The table lists the bulk modulus, volume per atom and density of 10 crystals that contain gold, calculated with PBE in GPAW.

\begin{tabular}{lrrr}
\hline
crystal & bulk modulus (GPa) & volume per atom (Å³) & density (g/cm³) \\
\hline
Sr2AgAuBi2 (P-6m2) & 39 & 30.882 & 8.0 \\
NaCdAu2Ge2 (Imm2) & 48 & 20.942 & 8.9 \\
In2Au (antifluorite) & 55 & 24.717 & 9.5 \\
AuSn3 (Cu3Au type) & 60 & 24.979 & 9.2 \\
InAu (rock salt) & 63 & 23.713 & 10.9 \\
Mg4AgAu3 (Im-3m) & 78 & 18.115 & 9.1 \\
Au2Pb (cubic Laves) & 86 & 22.421 & 14.8 \\
Ag3Au (Cu3Au type) & 103 & 17.848 & 12.1 \\
Cu3Au (Cu3Au type) & 140 & 13.669 & 11.8 \\
Nb3Au (Pm-3n) & 184 & 17.927 & 11.0 \\
\hline
\end{tabular}

The volume per atom and the bulk modulus largely move in opposite directions. AuSn3 and NaCdAu2Ge2 go against this tendency: AuSn3 has the larger volume per atom (24.979 Å³ against 20.942 Å³), yet its bulk modulus is higher (60 GPa against 48 GPa). Ag3Au and Nb3Au match closely in volume per atom, 17.848 Å³ against 17.927 Å³, but not in bulk modulus, 103 GPa against 184 GPa. Sr2AgAuBi2 shows the lowest bulk modulus, 39 GPa, and Nb3Au the highest, 184 GPa.